Density and elastic constant C12 of crystals of space group I4/mmm

The table below gives calculated values of the density and elastic constant C12 for 11 crystals of space group I4/mmm. All calculations used r2SCAN as implemented in the unnamed code.

| crystal | density (g/cm³) | C12 (GPa) |
|---|---|---|
| Al2Co | 4.987 | 168.2 |
| CuRuW2 | 15.531 | 299.2 |
| HfTa2C3 | 13.869 | 203.9 |
| Lu3InN4 | 10.936 | 95.0 |
| ThAl8Ni4 | 5.975 | 64.5 |
| TaAl3 | 6.952 | 102.9 |
| TiIr3 | 18.066 | 232.8 |
| Al3W2 | 9.725 | 166.4 |
| Ru2Ge3 | 9.593 | 147.2 |
| LiAgS | 3.592 | 48.4 |
| V7Cu | 6.686 | 158.6 |

The density ranges from 3.592 g/cm³ for LiAgS to 18.066 g/cm³ for TiIr3. There is a clear tendency for the density to be higher in crystals whose elastic constant C12 is higher. For Al2Co and Lu3InN4, the trend does not hold: the elastic constant C12 is 168.2 GPa for Al2Co and 95.0 GPa for Lu3InN4, whereas the density is 4.987 g/cm³ and 10.936 g/cm³, respectively, so the density of Al2Co is lower. Separating the 4 crystals that contain aluminium from the rest gives mean densities of 6.910 g/cm³ and 11.182 g/cm³, respectively.